**Ionisation energy, minimum direct gap and electron affinity of films with (11-20) faces**

Calculated ionisation energy, minimum direct gap and electron affinity for 11 films with (11-20) faces. Method MS2, program GPAW. Geometry from a prior relaxation with PBE.

\begin{tabular}{lrrrrr}
\hline
crystal & crystal structure & film & ionisation energy (eV) & minimum direct gap (eV) & electron affinity (eV) \\
\hline
Ga3SbAsP(11-20) & P3m1 & 6.2 Å & 5.19 & 0.5 & 4.8 \\
LiGaSe2(11-20) & R3m & 10.1 Å & 5.86 & 1.4 & 4.4 \\
Cd2HgSeS2(11-20) & P3m1 & 6.4 Å & 5.87 & 1.5 & 4.3 \\
GaAuTeS(11-20) & R3m & 8.5 Å & 5.41 & 1.3 & 4.2 \\
GaP(11-20) & wurtzite & 9.7 Å & 5.72 & 2.1 & 3.8 \\
AlAs(11-20) & wurtzite & 12.1 Å & 5.66 & 1.9 & 3.8 \\
Al2GaP3(11-20) & P3m1 & 3.9 Å & 6.20 & 2.6 & 3.7 \\
Al2O3(11-20) & R-3 & 9.7 Å & 7.50 & 4.0 & 3.5 \\
SrGa2H2(11-20) & P-3m1 & 4.4 Å & 3.50 & 0.5 & 3.1 \\
CaGa2As2(11-20) & R-3m & 4.0 Å & 4.21 & 1.4 & 3.0 \\
Li4IN(11-20) & R-3m & 5.8 Å & 3.70 & 2.0 & 1.7 \\
\hline
\end{tabular}

Crystals that contain aluminium: 3, mean minimum direct gap 2.8 eV. All others: mean 1.3 eV. In most rows a larger minimum direct gap goes with a higher ionisation energy. Li4IN(11-20) vs LiGaSe2(11-20): the minimum direct gap of Li4IN(11-20) is larger (2.0 eV vs 1.4 eV), its ionisation energy lower (3.70 eV vs 5.86 eV). Contrary to the trend.